For 12 films that contain silicon we calculated density of states near the Fermi level and work function with r2SCAN+rVV10, using VASP, and collected the results in the table. These calculations start from structures that had already been relaxed with r2SCAN.

```
crystal	crystal structure	film	DOS within 0.2 eV of the Fermi level (states/eV per atom)	work function (eV)
FeSi(110)	CsCl type	17.4 Å	0.24	5.05
TiTaSi4(110)	F222	6.2 Å	0.58	4.29
TiCoSi4(010)	Amm2	6.9 Å	0.38	4.69
ZrTiSi3Ge(100)	C2	6.5 Å	0.55	4.20
CoPtSiGe(010)	Pmc2_1	12.1 Å	0.32	4.71
TiPdSi2(010)	P2_1/m	7.0 Å	0.56	4.62
ZrSi(001)	Pnma	5.3 Å	0.93	4.03
Sc2AlSi2(100)	P4/mbm	19.6 Å	0.43	3.64
CoNiSi2(010)	Pmc2_1	17.3 Å	0.37	4.21
RuMoSi(110)	half-Heusler	10.2 Å	0.56	4.45
TiSi(010)	Cmmm	8.3 Å	0.75	3.63
NiSi(001)	Pnma	13.8 Å	0.38	4.57
```

ZrSi(001) tops the table in density of states near the Fermi level with 0.93 states/eV per atom, while FeSi(110) comes last with 0.24 states/eV per atom. The work function and the density of states near the Fermi level tend to move in opposite directions: a larger work function usually comes with a lower density of states near the Fermi level. An exception appears with TiTaSi4(110) (work function 4.29 eV, density of states near the Fermi level 0.58 states/eV per atom) and Sc2AlSi2(100) (work function 3.64 eV, density of states near the Fermi level 0.43 states/eV per atom): the crystal with the larger work function, TiTaSi4(110), has the higher density of states near the Fermi level. A mean density of states near the Fermi level of 0.36 states/eV per atom holds for the 3 crystals that contain cobalt, compared with 0.55 states/eV per atom for the others. The work function hardly differs between Sc2AlSi2(100) and TiSi(010), at 3.64 eV and 3.63 eV, while the density of states near the Fermi level is 0.43 states/eV per atom for Sc2AlSi2(100) and 0.75 states/eV per atom for TiSi(010).